Table of density and mean nearest-neighbour distance: crystals that contain tantalum

For 12 crystals that contain tantalum, density and mean nearest-neighbour distance were calculated with PBE, using VASP. The table gives the results. Not all of these crystals need be possible to make, and such calculations do not settle it. Some exist only on paper.

\begin{tabular}{lrrr}
\hline
crystal & structure & density (g/cm³) & mean nearest-neighbour distance (Å) \\
\hline
Ta2NbC3 & Immm & 12.082 & 2.23 \\
TaB2 & P6\_3/mmc & 11.398 & 1.96 \\
Ta3V8W & R3m & 10.528 & 2.64 \\
TiTaAg2 & P-6m2 & 10.494 & 2.86 \\
TaNb2N3 & C2/m & 10.452 & 2.18 \\
Ta3NbC2N2 & P3m1 & 10.450 & 2.05 \\
Ta3Nb3P2C4 & R32 & 8.414 & 2.21 \\
KTa2AgO6 & P4/mmm & 7.780 & 2.17 \\
Ba2TaBiO6 & I4/m & 7.778 & 2.21 \\
TaNbO4 & Pmn2\_1 & 7.767 & 2.00 \\
Ta2Al5Cu & P4/mmm & 7.366 & 2.71 \\
Ta2S5 & C2/m & 3.980 & 2.31 \\
\hline
\end{tabular}

Here the density varies without a clear connection to the mean nearest-neighbour distance. Similar mean nearest-neighbour distance does not mean similar density. For Ta2NbC3 and Ba2TaBiO6, the mean nearest-neighbour distance is 2.23 Å and 2.21 Å, the density 12.082 g/cm³ and 7.778 g/cm³.